**Table of density, volume per atom and formation energy for crystals of space group P4/mmm**

For 14 crystals of space group P4/mmm, the table gives the density, volume per atom and formation energy as calculated with LDA in Quantum ESPRESSO 7.5.

```
crystal     density (g/cm³)  volume per atom (Å³)  formation energy (eV/atom)
Cs2LiSbBr6             4.52                 32.07                     -1.5488
Cs2LiSbCl6             3.66                 27.52                     -1.7085
AlCuAgPt              11.81                 13.84                     -0.4045
Co2RuSi3               7.75                 10.83                     -0.5733
RbLiPb2Cl6             3.59                 33.24                     -1.3757
ZnSnS2                 5.84                 17.65                     -0.1286
Ta3Nb                 15.36                 17.18                      0.0033
ZrHfN2                10.88                 11.36                     -2.1907
Al2NiRh                7.36                 12.17                     -0.8756
AlCuAg2                8.86                 14.34                     -0.0770
BaZr2PbO6              7.33                 14.10                     -3.2149
NiIrSi4                7.25                 13.86                     -0.5287
Cs2LiSbI6              4.81                 39.88                     -1.3019
La2AlRuO6              7.48                 11.14                     -3.0476
```

- The density ranges from 3.59 g/cm³ for RbLiPb2Cl6 to 15.36 g/cm³ for Ta3Nb.
- The density tends to fall as the volume per atom rises.
- Ta3Nb and Al2NiRh run against this tendency. Ta3Nb has the larger volume per atom, 17.18 Å³ against 12.17 Å³, but its density, 15.36 g/cm³, is higher than the 7.36 g/cm³ of Al2NiRh.
- Why is Ta3Nb denser than Al2NiRh despite its larger volume per atom? Its mean atomic mass is 158.94 u, that of Al2NiRh is 53.89 u. As density is the ratio of mean atomic mass to volume per atom, the heavier atoms of Ta3Nb explain the result.
- AlCuAgPt and Co2RuSi3 deviate too: the larger volume per atom belongs to AlCuAgPt (13.84 Å³, against 10.83 Å³ for Co2RuSi3), but so does the higher density (11.81 g/cm³, against 7.75 g/cm³).
- Although the volume per atom of AlCuAgPt exceeds that of Co2RuSi3, the density of AlCuAgPt is higher. This follows from the mean atomic mass, which is 98.37 u for AlCuAgPt and 50.53 u for Co2RuSi3. Since density is mean atomic mass over volume per atom, the heavier atoms account for the difference.
- Along Cs2LiSbCl6 3.66 g/cm³, Cs2LiSbBr6 4.52 g/cm³, Cs2LiSbI6 4.81 g/cm³, the density grows at each step as one element is replaced by the next in its group.

Whether every crystal listed here can be made is not determined by these calculations, and some are known only as calculated structures.